**Calculated minimum direct gap, electron affinity and ionisation energy for films with (001) faces that contain oxygen**

r2SCAN+rVV10 calculations in VASP gave the minimum direct gap, electron affinity and ionisation energy listed here for 15 films with (001) faces that contain oxygen. These calculations used structures relaxed previously with PBEsol.

```
crystal          crystal structure                    film  minimum direct gap (eV)  electron affinity (eV)  ionisation energy (eV)
NaLaO2(001)               I4_1/amd                  14.2 Å                      2.4                     0.9                    3.35
BaLa2HfO6(001)                   –  9 Å, La at the surface                      3.5                     0.8                    4.13
MgZnO2(001)               I4_1/amd                  10.6 Å                      3.4                     2.7                    4.66
BaLaYHfO6(001)                   –   9 Å, Y at the surface                      3.9                     1.3                    5.00
HfSO(001)                    P2_13                  11.3 Å                      2.5                     2.8                    5.29
BaLaHfBiO6(001)                  –  9 Å, Bi at the surface                      3.3                     2.3                    5.49
PbGeO3(001)                   C2/m                  20.1 Å                      1.5                     4.0                    5.54
LaTaO4(001)                 P2_1/c                  11.5 Å                      4.4                     1.6                    5.92
SrZrO3(001)                   Pnma                  11.5 Å                      4.3                     1.8                    6.07
BaLaScHfO6(001)                  –  9 Å, Sc at the surface                      4.1                     2.0                    6.10
RbSO2F(001)                 P2_1/m                   6.8 Å                      4.9                     1.7                    6.60
Bi2O3(001)                 P-42_1c                  11.1 Å                      2.2                     4.7                    6.83
TiO2(001)                     Pbcn                  12.2 Å                      2.8                     4.4                    7.22
Al2Ge2O7(001)                 C2/c                  13.7 Å                      4.0                     4.3                    8.31
TiGe2O6(001)                    C2                  17.3 Å                      4.3                     4.5                    8.75
```

A tendency showed between electron affinity and ionisation energy: the two mostly rose together. The comparison of MgZnO2(001) with LaTaO4(001) ran the other way. With 2.7 eV against 1.6 eV, MgZnO2(001) had the larger electron affinity, yet its ionisation energy of 4.66 eV was lower than the 5.92 eV of LaTaO4(001).